# Density, mean nearest-neighbour distance, net spin moment per atom and Fermi velocity of crystals that contain manganese

Here you find 10 crystals that contain manganese with their density, mean nearest-neighbour distance, net spin moment per atom and Fermi velocity, all calculated with r2SCAN using GPAW.

| crystal | structure | density (g/cm³) | mean nearest-neighbour distance (Å) | net moment per atom (μB) | mean Fermi velocity (×10⁵ m/s) |
|---|---|---|---|---|---|
| Mn2CoNi | P4/mmm | 7.8 | 2.4909 | 2.3 | 2.63 |
| MnAuSb | half-Heusler | 9.3 | 2.7874 | 1.6 | 5.57 |
| MnPtSb | half-Heusler | 10.3 | 2.6915 | 1.4 | 8.17 |
| MnCo2Sn | Heusler | 9.2 | 2.5803 | 1.3 | 4.86 |
| MnCo2Si | Heusler | 7.6 | 2.4251 | 1.2 | 5.67 |
| MnPd2Sn | Heusler | 9.8 | 2.7722 | 1.1 | 8.33 |
| Mg2MnIn | Heusler | 4.5 | 2.9740 | 1.1 | 7.78 |
| MnNi2Sb | Heusler | 8.9 | 2.6120 | 1.1 | 4.89 |
| MnAlAu2 | Heusler | 12.2 | 2.7639 | 1.0 | 9.41 |
| MnInCu2 | Heusler | 8.4 | 2.6749 | 1.0 | 8.43 |

In most cases, the crystals whose Fermi velocity is higher are those whose net spin moment per atom is smaller. Among the exceptions I count MnPtSb and MnNi2Sb. Here the crystal with the higher Fermi velocity, MnPtSb (8.17 ×10⁵ m/s against 4.89 ×10⁵ m/s), has the larger net spin moment per atom (1.4 μB against 1.1 μB). I split the table into the 3 crystals that contain cobalt and the remaining ones. Their mean net spin moments per atom are 1.6 μB and 1.2 μB.